Table of Poisson's ratio and volume per atom, crystals of two elements

The table gives Poisson's ratio and volume per atom of 6 crystals of two elements. These are calculated values, obtained with rSCAN in GPAW.

```
crystal           Poisson's ratio  volume per atom (Å³)
GaP (R-3m)                  0.227                  20.6
RbI (rock salt)             0.278                  50.7
RbBr (rock salt)            0.279                  41.3
BaO (rock salt)             0.279                  21.5
AlNi (CsCl type)            0.305                  11.7
TlI (rock salt)             0.325                  43.6
```

RbI has the largest volume per atom in the table, at 50.7 Å³. AlNi has the smallest, at 11.7 Å³. No clear link between the volume per atom and the Poisson's ratio appears in these results.